# Crystals of four elements: calculated maximum atomic spin moment, density of states near the Fermi level and Fermi velocity

For 8 crystals of four elements, the maximum atomic spin moment, density of states near the Fermi level and Fermi velocity were calculated with TPSS using VASP, and the results are collected in the following table. Before these calculations, the structures were relaxed with a different method, PBEsol.

```
crystal          max. spin moment of an atom (μB)  DOS within 0.2 eV of the Fermi level (states/eV per atom)  mean Fermi velocity (×10⁵ m/s)
CdCoIrSi (P4mm)                             0.540                                                       0.39                             5.4
FeCoNiPd (Pmmm)                             2.894                                                       0.53                             4.4
FeCoNiPt (Pmmm)                             2.893                                                       0.57                             4.3
MnNiPdPt (Pmmm)                             3.614                                                       0.79                             3.7
MnFePdPt (Pmmm)                             3.603                                                       1.03                             3.2
VCuSeO (Pmm2)                               1.743                                                       0.52                             2.9
MnCoNiPt (Pmm2)                             3.304                                                       0.86                             2.9
VCuSeS (Pmm2)                               1.900                                                       0.27                             2.8
```

At 3.614 μB, the maximum atomic spin moment of MnNiPdPt is largest among these crystals, and at 0.540 μB, that of CdCoIrSi is smallest. Sorting the crystals by maximum atomic spin moment reveals a general tendency for the density of states near the Fermi level to be higher where the maximum atomic spin moment is larger.

The trend does not hold for every pair. For FeCoNiPd the maximum atomic spin moment is 2.894 μB, larger than the 2.893 μB of FeCoNiPt, but the density of states near the Fermi level of FeCoNiPd is 0.53 states/eV per atom, which is lower than the 0.57 states/eV per atom found for FeCoNiPt. Averaged over the 4 crystals that contain platinum, the maximum atomic spin moment is 3.353 μB, compared with 1.769 μB for the others.